Surface energy and work function of films with (001) faces that contain sulfur

Given below are surface energy and work function of 7 films with (001) faces that contain sulfur, as calculated with PBEsol using SIESTA.

```
crystal       crystal structure    film  surface energy (J/m²)  work function (eV)
NbPS(001)                  Immm  11.9 Å                    1.5                4.91
PdSeS(001)               P2_1/c   8.5 Å                    0.6                4.91
TiCr2S4(001)               C2/m  10.6 Å                    0.5                4.83
CoS2(001)                  Pa-3  10.8 Å                    0.7                4.72
CuAsS(001)                 Pnma   5.5 Å                    1.0                4.65
LuS(001)              rock salt  10.6 Å                    0.8                2.38
LaS(001)              rock salt  11.6 Å                    0.8                2.08
```

At 1.5 J/m², the surface energy of NbPS(001) is the highest in the table. The lowest is that of TiCr2S4(001), at 0.5 J/m². The surface energy and the work function vary independently of each other in this set, as far as can be seen.